# Comparing transverse speed of sound and formation energy among crystals that contain indium

The table below lists the calculated transverse speed of sound and formation energy of 11 crystals that contain indium, obtained with PET-OMAD-S in UPET 0.3.1.

| crystal | structure | transverse speed of sound (km/s) | formation energy (eV/atom) |
|---|---|---|---|
| Ga2InAs3 | P3m1 | 2.378 | -0.2490 |
| InCuTe2 | C2/m | 1.815 | -0.1189 |
| AlGaIn4N6 | P3m1 | 3.059 | -0.2820 |
| AlInHgSe4 | I-4 | 1.704 | -0.5511 |
| In6Te7 | P2_1/m | 1.401 | -0.2547 |
| Ga4In2As3P3 | Cm | 2.662 | -0.2812 |
| Ga3InAs4 | P-4m2 | 2.430 | -0.2699 |
| In4SbP3 | R3m | 2.099 | -0.1337 |
| MgIn4CdSe8 | F-43m | 1.390 | -0.6109 |
| In3SbS3 | R3c | 1.930 | -0.3670 |
| Sc2Al3In3N8 | Cmm2 | 3.453 | -0.9306 |

Of all entries, InCuTe2 shows the highest formation energy, -0.1189 eV/atom, and Sc2Al3In3N8 the lowest, -0.9306 eV/atom. Within this table, the transverse speed of sound and the formation energy show no clear relation to each other.